The table below lists substitution energy, distance to the site's neighbours and maximum gap near the Fermi level for 14 indium-doped crystals. All values are calculated, using r2SCAN in the unnamed plane-wave code.

| crystal | crystal structure | defect | substitution energy (eV) | mean distance to neighbours (Å) | max. gap near the Fermi level (eV) |
|---|---|---|---|---|---|
| Ta2O5 | C2/c | In-doped, cell of 28 atoms | 9.10 | 2.13 | 2.4 |
| ZrO2 | P2_1/c | In-doped, cell of 48 atoms | 8.22 | 2.22 | 4.0 |
| Zr3GeO8 | Cmmm | In-doped, cell of 48 atoms | 7.23 | 2.16 | 2.9 |
| MnSiN2 | Pna2_1 | In-doped, cell of 32 atoms | 4.62 | 2.09 | 2.1 |
| MgCN2 | R-3m | In-doped, cell of 64 atoms | 4.43 | 2.38 | 2.5 |
| Si7SnC8 | F-43m | In-doped, cell of 32 atoms | 3.57 | 2.17 | 1.7 |
| MgGeP2 | I-42d | In-doped, cell of 40 atoms | 1.80 | 2.53 | 1.8 |
| ZnH4SeN2 | P2_1 | In-doped, cell of 32 atoms | 1.65 | 2.37 | 1.9 |
| SiGeSnN4 | Pm | In-doped, cell of 28 atoms | 1.56 | 2.06 | 2.0 |
| CdBr2 | – | In-doped, sheet, cell of 36 atoms | 1.06 | 2.91 | 2.3 |
| SiGe | zinc blende | In-doped, cell of 54 atoms | 0.99 | 2.55 | 0.6 |
| ZnGa2SiAs4 | I-42m | In-doped, cell of 40 atoms | 0.30 | 2.60 | 1.2 |
| BeAg2SnS4 | I-4 | In-doped, cell of 32 atoms | 0.17 | 2.46 | 1.4 |
| Ag2GeS3 | Cmc2_1 | In-doped, cell of 36 atoms | −0.14 | 2.47 | 0.9 |

In-doped Ta2O5 has the highest substitution energy, at 9.10 eV. In-doped Ag2GeS3 has the lowest, at −0.14 eV. There is a rough trend. A higher substitution energy mostly comes with a larger maximum gap near the Fermi level. It doesn't hold for every pair. In-doped Si7SnC8 has a substitution energy of 3.57 eV and In-doped CdBr2 one of 1.06 eV. Still, the maximum gap near the Fermi level of In-doped Si7SnC8 (1.7 eV) is smaller than that of In-doped CdBr2 (2.3 eV). There is a further exception in In-doped Ta2O5 and In-doped Zr3GeO8. In-doped Ta2O5 has the higher substitution energy (9.10 eV against 7.23 eV), but its maximum gap near the Fermi level of 2.4 eV is smaller than the 2.9 eV of In-doped Zr3GeO8. I split the table. The 3 crystals that contain oxygen average 8.18 eV in substitution energy. The remaining ones average 1.82 eV.

The defects are neutral. Their energies are for atoms exchanged with the pure elements.